For 14 crystals that contain tellurium, we calculated the density of states near the Fermi level and mean nearest-neighbour distance with r2SCAN in the unnamed code, and the results are listed in the table. The mean atomic mass in the table is not a calculated result. It follows directly from the chemical formula.

```
crystal             DOS within 0.2 eV of the Fermi level (states/eV per atom)  mean atomic mass (u)  mean nearest-neighbour distance (Å)
CaTiTeO2 (P3m1)                                                         0.145                    50                               2.2055
BeTe (NiAs type)                                                        0.141                    68                               2.6886
Sc2GeTe (R-3m)                                                          0.138                    73                               2.8004
Sc5GeTe4 (I4/m)                                                         0.607                    81                               2.7739
Cd3TeS2 (P-3m1)                                                         0.149                    88                               2.7973
In2GeTe2S2 (I-4m2)                                                      0.282                    89                               2.7687
Ni3Sn2Te2 (R-3m)                                                        0.639                    96                               2.5754
GaAgTeSe (P4/mmm)                                                       0.399                    96                               2.8302
AlCu2AgTe4 (I-42m)                                                      0.641                    97                               2.5904
GaCuTe2 (P4/mmm)                                                        0.456                    97                               2.8041
YTe (WC type)                                                           1.325                   108                               3.1189
In5AgTe3 (P-62m)                                                        0.337                   118                               3.0776
Lu3ZrTe4 (Pm-3m)                                                        0.782                   141                               2.9929
Hg4Te2SeS (P4/mmm)                                                      0.514                   146                               2.9277
```

On the whole, mean atomic mass and density of states near the Fermi level move in the same direction here. Crystals with a higher mean atomic mass mostly show a higher density of states near the Fermi level. The tendency does not hold everywhere. Take In5AgTe3 and Ni3Sn2Te2: In5AgTe3 has the higher mean atomic mass, 118 u against 96 u, but its density of states near the Fermi level of 0.337 states/eV per atom is lower than the 0.639 states/eV per atom of Ni3Sn2Te2. The highest density of states near the Fermi level in the table belongs to YTe, at 1.325 states/eV per atom, and the lowest to Sc2GeTe, at 0.138 states/eV per atom.